Calculated elastic constant C11, volume per atom and Poisson's ratio of crystals that contain selenium

Below are 7 crystals that contain selenium. For each, elastic constant C11, volume per atom and Poisson's ratio were calculated with Stillinger-Weber, using LAMMPS 22 Jul 2025.

<table>
<tr><th>crystal</th><th>C11 (GPa)</th><th>volume per atom (Å³)</th><th>Poisson's ratio</th></tr>
<tr><td>Zn3Cd2Se4S (R3m)</td><td>116</td><td>24.11</td><td>0.28</td></tr>
<tr><td>Zn3Te2Se (P3m1)</td><td>113</td><td>26.43</td><td>0.32</td></tr>
<tr><td>ZnCdSe2 (P3m1)</td><td>112</td><td>25.08</td><td>0.29</td></tr>
<tr><td>Cd6TeSe5 (P3m1)</td><td>88</td><td>28.66</td><td>0.27</td></tr>
<tr><td>Hg6TeSe4S (P3m1)</td><td>75</td><td>28.43</td><td>0.34</td></tr>
<tr><td>Cd2Hg6Te6SeS (R3m)</td><td>71</td><td>31.82</td><td>0.33</td></tr>
<tr><td>Hg4TeSe3 (P-43m)</td><td>66</td><td>29.48</td><td>0.34</td></tr>
</table>

Where the volume per atom is larger, the elastic constant C11 is mostly lower. Zn3Te2Se and ZnCdSe2 break the trend. The volume per atom is larger for Zn3Te2Se (26.43 Å³) than for ZnCdSe2 (25.08 Å³). The elastic constant C11 is higher for Zn3Te2Se (113 GPa) than for ZnCdSe2 (112 GPa).

Zn3Cd2Se4S has the highest elastic constant C11 in the table, 116 GPa. The lowest elastic constant C11 belongs to Hg4TeSe3, with 66 GPa. For the 3 crystals that contain zinc, the elastic constant C11 averages 114 GPa. For the remaining crystals it averages 75 GPa.